Calculated electron affinity, ionisation energy and minimum direct gap of films that contain phosphorus

The following table contains calculated electron affinity, ionisation energy and minimum direct gap for 8 films that contain phosphorus. All calculations used r2SCAN and were run in GPAW. The structures employed here were taken from earlier relaxations performed with PBEsol.

| crystal | crystal structure | film | electron affinity (eV) | ionisation energy (eV) | minimum direct gap (eV) |
|---|---|---|---|---|---|
| AlGa3As2P2(010) | Cm | 9.8 Å | 4.356 | 5.494 | 1.6 |
| SrCaPBr(110) | P4/mmm | 9.2 Å | 2.501 | 3.395 | 0.9 |
| Ga2PN(11-20) | P3m1 | 7.0 Å | 4.077 | 5.544 | 1.5 |
| Al2Ga3AsP4(010) | Cm | 3.9 Å | 3.696 | 5.929 | 2.4 |
| Ga2AsP(100) | Pmn2_1 | 3.9 Å | 3.656 | 5.666 | 2.1 |
| In2SbP(11-20) | R3m | 8.8 Å | 3.824 | 5.065 | 1.2 |
| Al2GaAsP2(11-20) | P3m1 | 7.8 Å | 4.234 | 5.764 | 1.8 |
| AlGaSbP(11-20) | P3m1 | 8.2 Å | 3.816 | 5.283 | 1.6 |

The minimum direct gap ranges from 0.9 eV for SrCaPBr(110) to 2.4 eV for Al2Ga3AsP4(010). The minimum direct gap and the ionisation energy are positively correlated in this set, in that a larger minimum direct gap usually goes together with a higher ionisation energy.

The trend does not hold for AlGaSbP(11-20) and Ga2PN(11-20). The minimum direct gap is larger for AlGaSbP(11-20) (1.6 eV) than for Ga2PN(11-20) (1.5 eV), but the ionisation energy of AlGaSbP(11-20), 5.283 eV, is lower than the 5.544 eV of Ga2PN(11-20). The 4 crystals that contain arsenic have a mean minimum direct gap of 2.0 eV, compared with 1.3 eV for the remainder.